Using MACE at the MACE-MPA-0 level, we obtained the maximum zone-centre phonon frequency without LO shift, longitudinal speed of sound and mean nearest-neighbour distance of 9 crystals of space group Pm that contain silicon, as listed below.

\begin{tabular}{lrrr}
\hline
crystal & max. phonon at Γ, no LO shift (cm⁻¹) & longitudinal speed of sound (km/s) & mean nearest-neighbour distance (Å) \\
\hline
SiGeSn2 & 355.49 & 3.971 & 2.547 \\
ZrPd3Si2Ge2 & 276.05 & 4.328 & 2.547 \\
CoIr5Si2Ge & 406.51 & 4.806 & 2.366 \\
PtIr2RuSi4 & 410.04 & 5.278 & 2.424 \\
CoPd3Si4 & 354.72 & 5.765 & 2.368 \\
CoPtRu6Si8 & 404.91 & 6.407 & 2.409 \\
CoNiRu2Si4 & 382.61 & 6.643 & 2.359 \\
HfSiGe2O8 & 831.17 & 7.635 & 1.879 \\
HfSi5N8 & 985.66 & 8.291 & 1.755 \\
\hline
\end{tabular}

Among the crystals listed, the highest longitudinal speed of sound is found for HfSi5N8, at 8.291 km/s, while SiGeSn2 has the lowest, at 3.971 km/s. There is a clear tendency for the longitudinal speed of sound to be lower in crystals whose mean nearest-neighbour distance is larger. Exceptions do occur. CoPtRu6Si8 has a larger mean nearest-neighbour distance than CoIr5Si2Ge (2.409 Å against 2.366 Å), yet its longitudinal speed of sound is higher (6.407 km/s against 4.806 km/s). Of the crystals in the table, 4 contain germanium. Their mean longitudinal speed of sound is 5.185 km/s, whereas that of the others is 6.477 km/s. For CoIr5Si2Ge and CoNiRu2Si4, the mean nearest-neighbour distance is nearly identical (2.366 Å, 2.359 Å), while the longitudinal speed of sound differs clearly (4.806 km/s, 6.643 km/s).